# Crystals of space group P4/nmm: densities of states near the Fermi level

The table lists the densities of states near the Fermi level of 11 crystals of space group P4/nmm, calculated with PBE in GPAW. Before the calculations, the structures were relaxed using PBEsol. Unlike the other columns, the mean atomic mass comes from the formula alone.

| crystal | mean atomic mass (u) | DOS within 0.2 eV of the Fermi level (states/eV per atom) |
|---|---|---|
| Ag2PdSn | 110 | 0.357 |
| Bi | 209 | 0.565 |
| SrMnP2 | 51 | 0.819 |
| ZrAgSi2 | 64 | 0.407 |
| TiRuGe | 74 | 0.439 |
| BaNiS2 | 65 | 0.444 |
| NiRhAs | 79 | 0.162 |
| SrAu2As2 | 126 | 0.369 |
| VCuTeO | 65 | 0.462 |
| NaZnSb | 70 | 0.099 |
| YPt2Si2 | 107 | 0.494 |

Of all the entries, SrMnP2 has the highest density of states near the Fermi level, at 0.819 states/eV per atom. The lowest density of states near the Fermi level, 0.099 states/eV per atom, is found for NaZnSb. The mean atomic mass does not follow the density of states near the Fermi level in any clear way here.